The table below lists 11 crystals of space group P4/mmm that contain oxygen with their Young's modulus, density, longitudinal speed of sound and volume per atom. All values were calculated with SevenNet-l3i5 in SevenNet 0.13.0.

| crystal | Young's modulus (GPa) | density (g/cm³) | longitudinal speed of sound (km/s) | volume per atom (Å³) |
|---|---|---|---|---|
| NaLaSi2O6 | 234.37 | 5.31 | 7.45 | 9.824 |
| LiInO | 128.79 | 5.67 | 5.21 | 13.456 |
| Mn2ZnCdO4 | 123.08 | 6.18 | 5.86 | 11.818 |
| KCeRu2O6 | 142.84 | 6.39 | 6.42 | 12.401 |
| Sr2SnPbO6 | 137.38 | 6.67 | 5.33 | 14.870 |
| Ba2TiWO6 | 183.95 | 7.22 | 5.88 | 13.860 |
| CdCuO2 | 121.83 | 7.32 | 5.12 | 11.790 |
| SnPbSO2 | 126.93 | 7.44 | 4.67 | 17.405 |
| BaTaAsO2 | 169.98 | 7.87 | 5.30 | 17.943 |
| NbAlPb2O6 | 229.98 | 8.24 | 5.89 | 12.694 |
| NbRuPb2O6 | 167.09 | 8.73 | 5.31 | 13.404 |

Looking at the Young's modulus column, the values range from 121.83 GPa for CdCuO2 up to 234.37 GPa for NaLaSi2O6. Crystals with a higher longitudinal speed of sound mostly have a higher Young's modulus as well.

Mn2ZnCdO4 and BaTaAsO2 go against this tendency. With a longitudinal speed of sound of 5.86 km/s, Mn2ZnCdO4 is above BaTaAsO2 (5.30 km/s), while the Young's modulus of Mn2ZnCdO4, 123.08 GPa, is lower than that of BaTaAsO2, 169.98 GPa. The longitudinal speed of sound is almost equal for Ba2TiWO6 (5.88 km/s) and NbAlPb2O6 (5.89 km/s). Their Young's modulus differs clearly, with 183.95 GPa against 229.98 GPa.